**A table of maximum shift of a host atom and outward shift of the neighbours for point defects in crystals that contain calcium**

This table collects calculated maximum shift of a host atom and outward shift of the neighbours for 9 point defects in crystals that contain calcium, obtained with LDA in VASP.

| crystal | crystal structure | defect | max. shift of a host atom (Å) | mean outward shift of neighbours (Å) |
|---|---|---|---|---|
| CaClF | P4/nmm | Cl vacancy, +0.75% biaxial strain in the (001) plane, cell of 23 atoms | 0.1 | 0.0 |
| Sr2CaF6 | P-3m1 | Ca vacancy, cell of 35 atoms | 0.2 | 0.2 |
| CaCuO2 | P4/mmm | Cu vacancy, cell of 31 atoms | 0.1 | 0.1 |
| Ba2CaWO6 | I4/m | Ba vacancy, cell of 29 atoms | 0.3 | 0.1 |
| Sr3Ca2O5 | C2/m | Ca-on-Sr antisite (site 2 of 2), cell of 30 atoms | 0.1 | −0.1 |
| RbCaLi2Se4 | I4mm | Rb vacancy, cell of 31 atoms | 0.0 | 0.0 |
| BaCa2Sb2 | P-3m1 | Ca vacancy, cell of 29 atoms | 0.4 | 0.1 |
| Ba2CaOsO6 | Fm-3m | Ba vacancy, cell of 29 atoms | 0.1 | 0.1 |
| CaHfO2F2 | R3m | Hf vacancy, cell of 23 atoms | 0.5 | 0.2 |

The maximum shift of a host atom and the outward shift of the neighbours tend to rise together: a larger maximum shift of a host atom usually goes with a larger outward shift of the neighbours. An exception is the Ca vacancy in BaCa2Sb2, whose maximum shift of a host atom of 0.4 Å is larger than that of the Ca vacancy in Sr2CaF6 (0.2 Å), while its outward shift of the neighbours, 0.1 Å, is smaller than that of the Ca vacancy in Sr2CaF6, 0.2 Å. The largest maximum shift of a host atom belongs to the Hf vacancy in CaHfO2F2, at 0.5 Å, while the Rb vacancy in RbCaLi2Se4 has the smallest, at 0.0 Å.